The table gives calculated values of the density of states near the Fermi level, degree of spin polarisation near the Fermi level and maximum atomic spin moment for 10 crystals that contain palladium. The calculations were done in Quantum ESPRESSO with LDA. For the relaxation of the crystal structures, PBEsol was used, a different method from the one behind these values. It should be said that the mean atomic mass is taken from the formula and not from the calculations.

```
crystal       structure  mean atomic mass (u)  DOS within 0.2 eV of the Fermi level (states/eV per atom)  degree of spin polarisation (%)  max. spin moment of an atom (μB)
Mn2NiPdSb2          R3m                    86                                                        0.3                               90                              3.60
MnPd2Ge         Heusler                    85                                                        0.5                               12                              3.67
MnFePd6          P4/mmm                    94                                                        0.8                                5                              3.75
Fe2Ni3Pd2Pt        Pmm2                    87                                                        0.9                               59                              3.07
FePd3        Cu3Au type                    94                                                        0.9                               48                              3.25
Mn2Ni4PdPt         Pmmm                    81                                                        1.1                               14                              3.12
Co3Pd            P4/mmm                    71                                                        1.1                               71                              1.76
Co2Ni2Pd           R-3m                    68                                                        1.2                               73                              1.80
MnNi2Pd2Pt3        Cmmm                   121                                                        1.4                               19                              3.29
CoNi2Pd3           Amm2                    83                                                        1.5                               78                              2.02
```

Of the crystals in the table, MnFePd6 has the largest maximum atomic spin moment, at 3.75 μB, and Co3Pd has the smallest maximum atomic spin moment, at 1.76 μB. Crystals with a larger maximum atomic spin moment mostly have a higher mean atomic mass as well, although this is a tendency and not a strict rule.

An exception is MnPd2Ge: its maximum atomic spin moment is larger than that of FePd3 (3.67 μB against 3.25 μB), yet its mean atomic mass is lower (85 u against 94 u). The 3 crystals that contain cobalt have a mean maximum atomic spin moment of 1.86 μB, while the others have a mean maximum atomic spin moment of 3.39 μB.